# Calculated defect formation energy, maximum shift of a host atom and maximum gap near the Fermi level for lithium interstitials in crystals that contain nitrogen

Below are defect formation energy, maximum shift of a host atom and maximum gap near the Fermi level for 9 lithium interstitials in crystals that contain nitrogen. The values come from r2SCAN calculations run in VASP.

```
crystal     crystal structure                             defect  defect formation energy (eV)  max. shift of a host atom (Å)  max. gap near the Fermi level (eV)
Si2SnN4                    Cc  Li interstitial, cell of 29 atoms                         1.607                           1.10                                 1.8
Si3N4                   I-43d  Li interstitial, cell of 29 atoms                         4.701                           0.34                                 3.0
HfSi5N8                   I-4  Li interstitial, cell of 29 atoms                         3.243                           0.32                                 3.2
Ti5SiN8                   I-4  Li interstitial, cell of 29 atoms                        -0.017                           0.30                                 1.3
Si2Ge3SnN8               Imm2  Li interstitial, cell of 29 atoms                         3.155                           0.27                                 2.3
Ba2ZnN2                I4/mmm  Li interstitial, cell of 26 atoms                         0.772                           0.27                                 0.8
Zr3N4                   I-43d  Li interstitial, cell of 29 atoms                         0.931                           0.24                                 1.7
InAlN2                   P3m1  Li interstitial, cell of 37 atoms                         1.278                           0.10                                 1.4
AlN               zinc blende  Li interstitial, cell of 33 atoms                         2.735                           0.10                                 3.8
```

Mostly, the defect formation energy is higher in crystals whose maximum gap near the Fermi level is larger. The Li interstitial in AlN and the Li interstitial in Si3N4 go against this. The Li interstitial in AlN has the larger maximum gap near the Fermi level (3.8 eV against 3.0 eV), yet its defect formation energy is lower: 2.735 eV against 4.701 eV. Of all entries, the Li interstitial in AlN shows the largest maximum gap near the Fermi level (3.8 eV) and the Li interstitial in Ba2ZnN2 the smallest (0.8 eV). All defects here are neutral, and atoms are exchanged with the pure elements.